**Computed values of maximum atomic spin moment, band gap on the k-point mesh and formation energy for crystals that contain oxygen**

Calculations with PBE+U in VASP yield the maximum atomic spin moment, band gap on the k-point mesh and formation energy of 8 crystals that contain oxygen, which the table collects. Gaps under 0.1 eV are given as zero. Only the mean atomic mass comes from the formula. It is not an outcome of the calculations.

```
crystal     structure  mean atomic mass (u)  max. spin moment of an atom (μB)  gap on the k-point mesh (eV)  formation energy (eV/atom)
Cr2CdSi2O8      P-3c1                    31                               2.9                          2.07                      -2.410
Cs2VCuO4       Cmc2_1                    56                               0.0                          1.99                      -2.001
Ba3Cr2SnO9     P6_3mc                    52                               2.9                          0.79                      -2.550
GaNi2OsO6      P2_1/c                    47                               1.9                          0.34                      -1.425
VAgSbO4        P4_322                    49                               1.9                          0.23                      -1.533
La2Mn2O7       Cmc2_1                    45                               3.1                          0.19                      -2.805
Ba2VCu2O5        Cmmm                    53                               1.5                          0.00                      -1.991
CoCuGeO4         Imma                    37                               2.5                          0.00                      -1.514
```

The largest maximum atomic spin moment in the table belongs to La2Mn2O7, the smallest maximum atomic spin moment to Cs2VCuO4. The mean atomic mass and the maximum atomic spin moment mostly move in opposite directions: crystals with a higher mean atomic mass usually show a smaller maximum atomic spin moment. Ba3Cr2SnO9 and GaNi2OsO6 depart from this pattern. The mean atomic mass is higher for Ba3Cr2SnO9 (52 u) than for GaNi2OsO6 (47 u), yet the maximum atomic spin moment of Ba3Cr2SnO9, at 2.9 μB, is larger than the 1.9 μB found for GaNi2OsO6.